What you see in the table are the elastic constant C44 and bulk modulus of 15 crystals that contain zinc, calculated with PET-OMat-S using UPET 0.3.1.

| crystal | structure | C44 (GPa) | bulk modulus (GPa) |
|---|---|---|---|
| TiZnNiCu | P4mm | 66.4 | 126 |
| TiZn | CsCl type | 94.9 | 111 |
| Mg2ZnCdO4 | P3m1 | 35.9 | 109 |
| CaZn2Pd3 | P6/mmm | 44.1 | 94 |
| MnZn | CsCl type | 96.2 | 85 |
| Mn3Zn2In | P4/mmm | 76.7 | 83 |
| ZnIn2S4 | spinel | 41.3 | 66 |
| Zn4Se3S | P3m1 | 24.0 | 58 |
| ZnGeAs2 | I-42d | 47.5 | 57 |
| MgZnCd2S4 | I-4 | 30.1 | 57 |
| ZnGeSb2 | I-42d | 27.3 | 43 |
| Mn3ZnTe4 | P-3m1 | 10.6 | 39 |
| MgZn3CdTe5 | R3m | 14.1 | 39 |
| MgZnTe2 | P-4m2 | 21.4 | 38 |
| LiZn | CsCl type | 43.3 | 35 |

Of all the crystals here, TiZnNiCu has the highest bulk modulus, at 126 GPa, and LiZn has the lowest, at 35 GPa. If you sort by elastic constant C44, the bulk modulus tends to climb along with it. It is a tendency, not a strict rule. LiZn and Zn4Se3S go against the trend. LiZn has the higher elastic constant C44 of the two (43.3 GPa versus 24.0 GPa), but its bulk modulus of 35 GPa is lower than the 58 GPa we get for Zn4Se3S.

Keep in mind that a calculation of this kind cannot show whether each of these crystals can actually be made. Some of them exist only on paper.